The table lists the electron affinity and band gap of 16 films that contain oxygen, calculated with HISS in the unnamed plane-wave code. The calculations start from structures already relaxed with HSE06.

| crystal | crystal structure | film | electron affinity (eV) | band gap (eV) |
|---|---|---|---|---|
| GeO2(10-11) | P3_121 | 10.3 Å | 6.02 | 3.30 |
| In2O3(11-20) | R-3c | 11.0 Å | 5.32 | 2.87 |
| Ag2SeO4(001) | Fddd | 15.7 Å | 4.59 | 3.40 |
| Pb3O4(100) | Pbam | 13.6 Å | 4.29 | 2.69 |
| MoO2(111) | fluorite | 8.5 Å | 3.46 | 3.51 |
| ScVO4(101) | I4_1/a | 4.4 Å | 3.39 | 5.66 |
| Zn2GaNO2(100) | Cmc2_1 | 14.4 Å | 3.15 | 3.59 |
| AlAgO2(10-10) | P6_3/mmc | 10.0 Å | 3.06 | 3.23 |
| NiMoO4(110) | Cmcm | 9.4 Å | 2.98 | 3.89 |
| Ca2Ge3O8(110) | C2/m | 10.3 Å | 2.61 | 5.78 |
| Ti3Pb2O8(110) | C2/m | 16.0 Å | 2.36 | 4.07 |
| GaBiO3(001) | Pcca | 14.9 Å | 2.32 | 3.55 |
| MgNiO3(0001) | R-3 | 4.5 Å | 2.29 | 4.03 |
| TiZnO3(10-11) | R-3 | 4.2 Å | 2.28 | 5.51 |
| HfO2(110) | Pca2_1 | 10.9 Å | 1.31 | 5.89 |
| Li2O(311) | antifluorite | 9.7 Å | 1.11 | 4.51 |

- HfO2(110) has the largest band gap in the table, 5.89 eV, and Pb3O4(100) the smallest, 2.69 eV.
- The table shows a tendency for the band gap to decrease as the electron affinity increases.
- ScVO4(101) and GaBiO3(001) go against this tendency: ScVO4(101) has the larger electron affinity (3.39 eV against 2.32 eV), yet its band gap is larger (5.66 eV against 3.55 eV).
- The electron affinity barely separates GaBiO3(001) (2.32 eV) from TiZnO3(10-11) (2.28 eV), while the band gap does: 3.55 eV against 5.51 eV.